For 12 crystals that contain tin, the table gives the minimum direct gap, density and mean nearest-neighbour distance. These are calculated values, obtained with LDA in CP2K.

\begin{tabular}{lrrr}
\hline
crystal & minimum direct gap (eV) & density (g/cm³) & mean nearest-neighbour distance (Å) \\
\hline
GeSnTeS (R3m) & 0.2 & 5.91 & 2.763 \\
SnTe (P6\_3/mmc) & 0.3 & 5.36 & 3.052 \\
Si2Sn (I-4m2) & 0.3 & 4.10 & 2.460 \\
GeSnTe2 (Cm) & 0.3 & 6.54 & 2.877 \\
Ag3SnP7 (P2\_1/m) & 0.5 & 5.23 & 2.290 \\
Si3Sn (R3m) & 0.5 & 3.73 & 2.388 \\
CdCo2SnO6 (R3) & 0.7 & 7.22 & 1.923 \\
SnO (wurtzite) & 1.2 & 5.86 & 2.173 \\
Sn2OF2 (C2/m) & 2.3 & 5.64 & 2.104 \\
SnPbO3 (cubic perovskite) & 2.4 & 9.53 & 2.178 \\
CaSnO3 (R-3) & 3.5 & 5.30 & 2.080 \\
SnSO4 (Pnma) & 4.0 & 4.52 & 1.617 \\
\hline
\end{tabular}

Crystals with a larger minimum direct gap mostly have a smaller mean nearest-neighbour distance. SnPbO3 and CdCo2SnO6 go against this. Although SnPbO3 has the larger minimum direct gap of the two (2.4 eV and 0.7 eV), its mean nearest-neighbour distance of 2.178 Å is larger than the 1.923 Å of CdCo2SnO6. The same kind of exception appears with SnTe and GeSnTeS. Here SnTe is the one with the larger minimum direct gap, 0.3 eV as opposed to 0.2 eV, yet the mean nearest-neighbour distance of SnTe, 3.052 Å, is larger than the 2.763 Å found for GeSnTeS. The mean nearest-neighbour distance ranges from 1.617 Å for SnSO4 up to 3.052 Å for SnTe.